Indium-doped crystals that contain oxygen: maximum atomic spin moment and maximum gap near the Fermi level

For 10 indium-doped crystals that contain oxygen, the maximum atomic spin moment and maximum gap near the Fermi level were calculated with r2SCAN using GPAW, and the results are given below.

```
crystal    crystal structure                      defect  max. spin moment of an atom (μB)  max. gap near the Fermi level (eV)
WSnO4                  P2_13  In-doped, cell of 24 atoms                             0.304                                 1.4
GeSnO4                 I-4m2  In-doped, cell of 30 atoms                             0.112                                 1.8
Na2CdSiO4             C222_1  In-doped, cell of 32 atoms                             0.146                                 2.6
SiGe3O8                   P2  In-doped, cell of 24 atoms                             0.176                                 2.8
CaGe2O5                 Pbam  In-doped, cell of 32 atoms                             0.149                                 3.1
SrSnO3                   R-3  In-doped, cell of 30 atoms                             0.109                                 3.2
ZrHfO4                  Pban  In-doped, cell of 24 atoms                             0.052                                 4.5
KAlSiO4                 P31c  In-doped, cell of 42 atoms                             0.102                                 4.6
Mg2SiGeO6                 R3  In-doped, cell of 40 atoms                             0.062                                 4.7
Hf2SiGeO8                I-4  In-doped, cell of 24 atoms                             0.068                                 4.7
```

The maximum atomic spin moment and the maximum gap near the Fermi level tend to move in opposite directions: a larger maximum atomic spin moment usually goes with a smaller maximum gap near the Fermi level. In-doped SiGe3O8 goes against this tendency: its maximum atomic spin moment is larger than that of In-doped GeSnO4 (0.176 μB against 0.112 μB), yet its maximum gap near the Fermi level is larger (2.8 eV against 1.8 eV).